### Crystals that contain yttrium and their formation energy, maximum zone-centre phonon frequency without LO shift and bulk modulus

The following table holds calculated formation energy, maximum zone-centre phonon frequency without LO shift and bulk modulus for 9 crystals that contain yttrium. The unnamed code was used with r2SCAN+D3(BJ) for all of them.

```
crystal            formation energy (eV/atom)  max. phonon at Γ, no LO shift (cm⁻¹)  bulk modulus (GPa)
YScInN3 (P3m1)                        -1.4031                                 611.8               191.1
YScGaN3 (P3m1)                        -1.4285                                 639.1               201.7
YSc2InN4 (I4/mmm)                     -1.5665                                 553.3               195.8
YSc2InN4 (P2/m)                       -1.6006                                 635.9               196.2
YScAlN3 (P3m1)                        -1.7658                                 689.0               209.8
YSc2AlN4 (I4/mmm)                     -1.8353                                 562.1               207.6
YBiS2O (P4/nmm)                       -2.0110                                 531.7                72.3
YInO3 (R32)                           -2.8466                                 599.1               164.0
Y2O3 (P-3m1)                          -3.8847                                 509.0               154.5
```

- The maximum zone-centre phonon frequency without LO shift and the bulk modulus tend to rise together. There may be exceptions.
- Compare YScInN3 with YSc2AlN4. YScInN3 has a maximum zone-centre phonon frequency without LO shift of 611.8 cm⁻¹, YSc2AlN4 one of 562.1 cm⁻¹. Still, YScInN3 has a lower bulk modulus, with 191.1 GPa against 207.6 GPa.
- The maximum zone-centre phonon frequency without LO shift falls steadily in the series YScAlN3 689.0 cm⁻¹, YScGaN3 639.1 cm⁻¹, YScInN3 611.8 cm⁻¹. Here one element is replaced by heavier members of its group.